For 13 point defects in crystals that contain molybdenum I have computed the outward shift of the neighbours, density of states near the Fermi level and defect formation energy with PBE+D3(BJ), using VASP. The results are collected in the table below.

| crystal | crystal structure | defect | mean outward shift of neighbours (Å) | DOS within 0.4 eV of the Fermi level (states/eV per atom) | defect formation energy (eV) |
|---|---|---|---|---|---|
| ReMoTeS3 | P3m1 | Te vacancy, cell of 23 atoms | -0.08 | 0.28 | 0.3 |
| ReMoSn2S8 | P3m1 | S-on-Sn antisite (site 2 of 2), cell of 36 atoms | -0.03 | 0.27 | 1.5 |
| W3MoTe8 | Pm | W vacancy (site 1 of 3), cell of 23 atoms | 0.00 | 0.46 | 1.8 |
| TiMoS4 | P-6m2 | S vacancy (next to 3 Ti), cell of 23 atoms | 0.22 | 0.26 | 1.8 |
| W3MoTe4S4 | Pm | S vacancy (site 1 of 4), cell of 23 atoms | 0.09 | 0.36 | 2.7 |
| NbMoS4 | P-6m2 | S vacancy (next to 3 Nb), cell of 23 atoms | 0.12 | 0.28 | 2.8 |
| Ta2WMoSe8 | Pmm2 | Se vacancy (next to 2 Ta and 1 W), cell of 23 atoms | -0.14 | 0.40 | 2.9 |
| TaMoSe4 | P-6m2 | Se vacancy (next to 3 Mo), −0.75% biaxial strain in the (0001) plane, cell of 23 atoms | -0.03 | 0.47 | 3.3 |
| W2MoSnS8 | P3m1 | S vacancy (site 6 of 8), cell of 35 atoms | 0.03 | 0.16 | 3.5 |
| TaMoSe2S2 | P3m1 | S vacancy (next to 3 Mo), cell of 23 atoms | -0.02 | 0.45 | 3.7 |
| ZrWMo2S8 | Pmm2 | Mo vacancy (site 1 of 2), cell of 23 atoms | 0.10 | 0.21 | 4.4 |
| NbMoSe2S2 | P3m1 | Nb vacancy, cell of 23 atoms | 0.03 | 0.26 | 4.7 |
| TaNbMo2S8 | P-6m2 | S-on-Mo antisite, cell of 36 atoms | 0.07 | 0.41 | 5.4 |

The defect formation energy gives little indication of the outward shift of the neighbours here. The two do not appear to be related in any clear way. All defect energies refer to neutral defects, with atoms exchanged with the pure elements.